## The band gaps of crystals that contain oxygen

For 15 crystals that contain oxygen, the table shows the band gaps. These were obtained from mBJ calculations in VASP 6.6.1. The geometry of each crystal was relaxed beforehand, using PBEsol. The column with the mean atomic mass is not a computed result. It is derived from the formula.

| crystal | mean atomic mass (u) | band gap (eV) |
|---|---|---|
| LiMg14BiO16 (P4/mmm) | 25.4 | 3.308 |
| Mg3ZnGe2O8 (R-3m) | 29.4 | 4.222 |
| MgZnO2 (Pmn2_1) | 30.4 | 3.631 |
| YCrO3 (Pnma) | 37.8 | 2.936 |
| ZrGeO4 (I4_1/a) | 38.0 | 5.307 |
| YNbO4 (P2_1) | 41.0 | 3.486 |
| HfTiMn2O6 (R3) | 43.2 | 2.187 |
| LaAsO4 (I4_1/a) | 46.3 | 4.960 |
| Y2TaNbO8 (P-4m2) | 48.3 | 2.663 |
| BaSrZrSnO6 (F-43m) | 53.1 | 5.366 |
| Ga2PbO4 (Cc) | 58.7 | 4.762 |
| LiAuRe2O8 (I-4) | 58.7 | 1.608 |
| TiPbSO2 (P4mm) | 63.8 | 1.213 |
| PbTe2O5 (P2_1/c) | 67.8 | 3.433 |
| Lu2O3 (P-3m1) | 79.6 | 6.065 |

The band gap ranges from 1.213 eV for TiPbSO2 to 6.065 eV for Lu2O3. The data give no clear trend between the mean atomic mass and the band gap. Compare YCrO3 with ZrGeO4. Their values of mean atomic mass are close, at 37.8 u and 38.0 u. Their values of band gap are not: 2.936 eV and 5.307 eV.